Density of states near the Fermi level, mean nearest-neighbour distance and surface energy, calculated for films that contain gold

Listed below are density of states near the Fermi level, mean nearest-neighbour distance and surface energy of 8 films that contain gold. All values were calculated with PBEsol using Quantum ESPRESSO.

| crystal | crystal structure | film | DOS within 0.2 eV of the Fermi level (states/eV per atom) | mean nearest-neighbour distance (Å) | surface energy (J/m²) |
|---|---|---|---|---|---|
| Ti3Au(111) | Cu3Au type | 9.3 Å | 1.623 | 2.81 | 2.0 |
| LaAu(010) | Cmcm | 11.4 Å | 1.024 | 3.09 | 0.8 |
| Ti2AuPt(110) | P4/mmm | 6.0 Å | 1.023 | 2.69 | 1.9 |
| AuRhPb4(100) | I422 | 13.9 Å | 0.510 | 2.84 | 0.5 |
| AuSn4(001) | Ccce | 9.8 Å | 0.450 | 2.78 | 0.6 |
| SrAu2As2(100) | P4/nmm | 4.5 Å | 0.436 | 2.65 | 0.6 |
| Na2Au(101) | I4/mcm | 4.4 Å | 0.373 | 2.87 | 0.4 |
| ZnAu(10-10) | NiAs type | 3.4 Å | 0.368 | 2.49 | 0.7 |

Density of states near the Fermi level and surface energy tend to rise together in this table. An exception is AuRhPb4(100). Its density of states near the Fermi level, 0.510 states/eV per atom, is higher than that of ZnAu(10-10), 0.368 states/eV per atom, but its surface energy, 0.5 J/m², is lower than the 0.7 J/m² of ZnAu(10-10).